### Crystals of the Cu3Au type that contain niobium: density, mean nearest-neighbour distance and formation energy

For each of 11 crystals of the Cu3Au type that contain niobium, density, mean nearest-neighbour distance and formation energy are given. These were obtained with PET-OMAD-S, run in UPET.

```
crystal  density (g/cm³)  mean nearest-neighbour distance (Å)  formation energy (eV/atom)
NbRh3               11.7                               2.7179                     -0.5483
Nb3Pb               10.8                               2.9788                      0.1512
Ti3Nb                5.8                               2.8824                      0.0928
NbW3                16.2                               2.8575                      0.4975
NbZn3                8.2                               2.7422                     -0.1828
Nb3Sn                9.0                               2.9548                     -0.1048
Nb3Si                7.8                               2.8486                     -0.2747
MgNb3                7.0                               2.9411                      0.2604
NbIr3               19.0                               2.7461                     -0.6049
Nb3Ge                8.7                               2.8677                     -0.2211
Nb3Ga                8.6                               2.8751                     -0.1468
```

At 2.9788 Å, the mean nearest-neighbour distance of Nb3Pb is the largest in the table. The smallest is that of NbRh3, at 2.7179 Å. A higher formation energy mostly goes with a larger mean nearest-neighbour distance here. Compare NbW3 (formation energy 0.4975 eV/atom, mean nearest-neighbour distance 2.8575 Å) with Nb3Sn (formation energy -0.1048 eV/atom, mean nearest-neighbour distance 2.9548 Å). NbW3 has the higher formation energy, yet the smaller mean nearest-neighbour distance.